## Substitution energy, gap between filled and empty levels and distance to the site's neighbours of germanium-doped crystals that contain oxygen

Listed are 13 germanium-doped crystals that contain oxygen and their substitution energy, gap between filled and empty levels and distance to the site's neighbours. The calculations used r2SCAN+rVV10 and were carried out in the unnamed plane-wave code.

```
crystal     crystal structure                      defect  substitution energy (eV)  gap between filled and empty levels (eV)  mean distance to neighbours (Å)
PdN2O6                 P2_1/c  Ge-doped, cell of 36 atoms                    −1.288                                       0.5                             1.70
In2O3                    R-3c  Ge-doped, cell of 40 atoms                     1.284                                       0.0                             1.96
InAgO2                   R-3m  Ge-doped, cell of 28 atoms                     0.576                                       0.0                             1.94
Cd2SnO4                  Pbam  Ge-doped, cell of 28 atoms                     0.383                                       1.2                             1.94
Mg2Al3GaO8               R-3m  Ge-doped, cell of 28 atoms                     6.476                                       0.0                             2.05
AlGa3O6                    R3  Ge-doped, cell of 40 atoms                     3.394                                       0.0                             2.05
Zn2GaNO2               Cmc2_1  Ge-doped, cell of 36 atoms                     1.500                                       0.0                             1.83
Al2PbO4                  Ama2  Ge-doped, cell of 42 atoms                     5.717                                       0.0                             1.75
ZnGa2O4                spinel  Ge-doped, cell of 28 atoms                     3.071                                       1.0                             2.09
LiNbO3                    R3c  Ge-doped, cell of 40 atoms                     5.094                                       0.0                             2.24
GaBO3                    R-3c  Ge-doped, cell of 40 atoms                     5.682                                       0.7                             1.77
PbO2                     Pa-3  Ge-doped, cell of 48 atoms                    −1.647                                       0.0                             1.94
SrTiO3                 I4/mcm  Ge-doped, cell of 40 atoms                     4.709                                       2.4                             1.90
```

The substitution energy is highest for Ge-doped Mg2Al3GaO8, at 6.476 eV, and lowest for Ge-doped PbO2, at −1.647 eV. Between the substitution energy and the distance to the site's neighbours, this table shows no clear connection. The 3 crystals that contain aluminium have a mean substitution energy of 5.196 eV. For the others, the mean is 1.936 eV.